Computed outward shift of the neighbours, defect formation energy and maximum shift of a host atom of point defects in crystals that contain mercury

I calculated outward shift of the neighbours, defect formation energy and maximum shift of a host atom for 13 point defects in crystals that contain mercury with PET-MAD-S 1.6, using UPET 0.3.1. The results are collected in the table below.

| crystal | crystal structure | defect | mean outward shift of neighbours (Å) | defect formation energy (eV) | max. shift of a host atom (Å) |
|---|---|---|---|---|---|
| ZnHg4Te5 | R3m | Te vacancy (site 3 of 5), cell of 29 atoms | -0.253 | 1.607 | 2.5 |
| ZnHg4Se5 | R3m | Se vacancy (site 2 of 5), cell of 29 atoms | -0.218 | 1.586 | 2.0 |
| Hg4TeS3 | P-43m | Hg vacancy, cell of 31 atoms | -0.198 | 1.447 | 0.6 |
| MgCd2Hg3Te6 | P3m1 | Te vacancy (next to 3 Hg and 1 Mg), cell of 35 atoms | -0.106 | 1.661 | 2.0 |
| Zn2HgTe2Se | P3m1 | Zn vacancy (next to 3 Se and 1 Te), cell of 23 atoms | -0.041 | 2.235 | 0.2 |
| Zn2HgSeS2 | P3m1 | Zn vacancy (site 1 of 4), cell of 35 atoms | -0.039 | 3.538 | 0.3 |
| Zn5HgTe6 | P3m1 | Zn-on-Te antisite (site 3 of 6), cell of 36 atoms | -0.022 | 3.534 | 0.0 |
| Cd3HgSe4 | Pm | Cd-on-Hg antisite, −1.2% biaxial strain in the (100) plane, cell of 32 atoms | -0.020 | -1.028 | 0.0 |
| NaScCdHg | P4mm | Sc-on-Cd antisite, cell of 32 atoms | 0.016 | 0.862 | 0.3 |
| LaHg | CsCl type | La vacancy, cell of 31 atoms | 0.056 | 0.603 | 0.2 |
| Sr3Hg2 | P4/mbm | Sr vacancy (6-fold site), cell of 29 atoms | 0.088 | 1.633 | 0.2 |
| Zn2Hg3Te4Se | R3m | Zn vacancy (next to 3 Se and 1 Te), cell of 29 atoms | 0.111 | 1.862 | 0.4 |
| ZnCdHg2Te4 | I-4 | Cd-on-Zn antisite, cell of 32 atoms | 0.152 | 0.080 | 0.2 |

No clear connection between the outward shift of the neighbours and the defect formation energy shows up in these results. I separated the 4 crystals that contain cadmium from the rest. Their mean defect formation energy is 0.394 eV, that of the rest 2.005 eV.

Defect energies are for neutral defects, with atoms exchanged with the pure elements.